## Crystals that contain scandium: elastic constant C11, product of resistivity and mean free path and c-axis phonon-limited resistivity at 300 K

All 6 crystals that contain scandium in the table were run through the unnamed code with PBEsol to obtain their elastic constant C11, product of resistivity and mean free path and c-axis phonon-limited resistivity at 300 K.

\begin{tabular}{lrrrr}
\hline
crystal & structure & C11 (GPa) & resistivity × mean free path (×10⁻¹⁶ Ω m²) & c-axis phonon-limited resistivity at 300 K (μΩ cm) \\
\hline
ScHfAl & P4/nmm & 100.39 & 18.33 & 82.52 \\
Sc3Sb2S & P-3m1 & 131.34 & 23.49 & 68.19 \\
ScTi5 & P-62m & 169.32 & 17.27 & 92.50 \\
Sc2AsS & R-3m & 178.99 & 14.03 & 17.16 \\
Sc2AsO & R-3m & 185.91 & 14.34 & 70.20 \\
ScTiN2 & R-3m & 504.81 & 9.67 & 12.44 \\
\hline
\end{tabular}

Set side by side, product of resistivity and mean free path and elastic constant C11 mostly run against each other, a larger product of resistivity and mean free path going with a lower elastic constant C11. An exception is Sc3Sb2S against ScHfAl. Its product of resistivity and mean free path is larger (23.49 ×10⁻¹⁶ Ω m² against 18.33 ×10⁻¹⁶ Ω m²), yet its elastic constant C11 is higher (131.34 GPa against 100.39 GPa). Looking down the elastic constant C11 column, the values run from 100.39 GPa for ScHfAl to 504.81 GPa for ScTiN2.